Let us work through a set of 12 crystals of three elements. Their mean nearest-neighbour distance and density were calculated with UPET at the PET-OMAD-S level and are listed below. The mean atomic mass needs no calculation of the electronic structure. The formula is enough to give it.

| crystal | structure | mean atomic mass (u) | mean nearest-neighbour distance (Å) | density (g/cm³) |
|---|---|---|---|---|
| CdPb4Te5 | I4/m | 157.92 | 3.0902 | 8.172 |
| LaPbTe2 | P4/mmm | 150.33 | 3.2115 | 7.504 |
| Sc3AgIr2 | P-3m1 | 104.53 | 2.7878 | 10.195 |
| ZnWSe4 | Pnc2 | 94.18 | 2.4832 | 7.553 |
| WBi2O6 | Aea2 | 77.53 | 1.9971 | 9.354 |
| MgZn4Se5 | R3m | 68.07 | 2.4484 | 4.896 |
| Ti2CdSi | Imma | 59.06 | 2.6810 | 6.162 |
| Zn3CdO4 | Cm | 46.57 | 1.9925 | 6.043 |
| Ti2NbAl5 | P4/mmm | 40.44 | 2.7659 | 4.263 |
| Sc5In2N7 | C2/m | 39.46 | 2.2294 | 5.674 |
| TiGeO4 | F-43m | 30.75 | 1.7472 | 2.261 |
| GaBN2 | P-4m2 | 27.14 | 1.7027 | 5.391 |

The density ranges from 2.261 g/cm³ for TiGeO4 up to 10.195 g/cm³ for Sc3AgIr2. In most rows, the mean atomic mass is higher when the density is higher. This is a tendency rather than a strict rule. A departure from this is found for WBi2O6 and LaPbTe2. Although the density of WBi2O6 is higher (9.354 g/cm³ versus 7.504 g/cm³), its mean atomic mass is lower (77.53 u versus 150.33 u). The reason LaPbTe2 is less dense than WBi2O6, despite its heavier atoms, is the volume per atom, 33.3 Å³ for LaPbTe2 against 13.8 Å³ for WBi2O6. The mean density is 4.229 g/cm³ for the 3 crystals that contain titanium and 7.198 g/cm³ for those that do not.